Calculations with PBE, run in GPAW 26.7.0, supplied the volume per atom and density of the 10 crystals that contain arsenic collected in the table below. Unlike the other columns, the mean atomic mass needs no calculation of this kind, since it comes straight from the formula.

| crystal | volume per atom (Å³) | mean atomic mass (u) | density (g/cm³) |
|---|---|---|---|
| Sn4Sb3As (Pm-3m) | 28.34 | 114.4 | 6.7 |
| Ta3NbAs3P (C2) | 17.21 | 111.4 | 10.8 |
| CdAs (Pbca) | 24.63 | 93.7 | 6.3 |
| NbAs2 (C2/m) | 18.34 | 80.9 | 7.3 |
| AlGa3SbAs3 (P3m1) | 25.36 | 72.8 | 4.8 |
| Al2Ga2SbAs3 (R3m) | 25.33 | 67.5 | 4.4 |
| Ga4As3P (P-43m) | 23.28 | 66.8 | 4.8 |
| AlGa2As3 (Imm2) | 23.86 | 65.2 | 4.5 |
| Cd2As2O7 (C2/m) | 14.42 | 44.2 | 5.1 |
| Al2AsP (Cm) | 22.21 | 40.0 | 3.0 |

The highest density in the table belongs to Ta3NbAs3P, at 10.8 g/cm³, while Al2AsP sits at the other end with 3.0 g/cm³. As a rule, crystals with a higher density here also have a higher mean atomic mass, though the pattern is not without exceptions. Not every crystal follows suit. Although Cd2As2O7 exceeds Al2Ga2SbAs3 in density, with 5.1 g/cm³ against 4.4 g/cm³, its mean atomic mass of 44.2 u is lower than that of Al2Ga2SbAs3, which is 67.5 u. Why is Al2Ga2SbAs3 less dense than Cd2As2O7 when its atoms are heavier? Because they are packed less tightly, at 25.33 Å³ per atom against 14.42 Å³, and the extra space outweighs the extra mass.

It is typical for PBE to give slightly larger volumes than measured, and the densities are correspondingly a little too low. It is worth keeping in mind that such calculations do not reveal whether every one of these crystals can be synthesised. Some are known only as theoretical structures.